Calculations with PBEsol+U in Quantum ESPRESSO gave the effective electron mass and band gap shown here. The set covers 11 crystals that contain oxygen. Before these calculations, the geometries were relaxed with PBE. The mean atomic mass was not computed in these runs. It is set by the composition.

| crystal | structure | electron mass (mₑ) | band gap (eV) | mean atomic mass (u) |
|---|---|---|---|---|
| ZnSnO2 | P3m1 | 0.64 | 0.66 | 54.02 |
| MgZnO2 | P3m1 | 0.26 | 1.82 | 30.42 |
| BaSrHf2O6 | P4/mmm | 0.48 | 3.66 | 67.79 |
| NaLiCo2O4 | P2/m | 1.57 | 2.08 | 26.47 |
| SiCO4 | Cmmm | 0.48 | 1.59 | 17.35 |
| ZrTiPb2O6 | Pmm2 | 0.33 | 2.35 | 64.95 |
| MgZn2CdO4 | Pm | 0.17 | 0.81 | 41.43 |
| TiSnPb2O6 | Amm2 | 0.41 | 2.03 | 67.70 |
| GaInCu2O4 | P-3m1 | 0.35 | 0.64 | 46.95 |
| HfSiO4 | I4_1md | 0.47 | 3.22 | 45.10 |
| SiGeO4 | I4_1md | 0.32 | 2.66 | 27.45 |

The band gap gives no useful guide to the mean atomic mass for these crystals. The band gap is largest for BaSrHf2O6 and smallest for GaInCu2O4. The two values are 3.66 eV and 0.64 eV. Mean band gap: 1.10 eV for the 3 crystals that contain zinc, 2.28 eV for the others.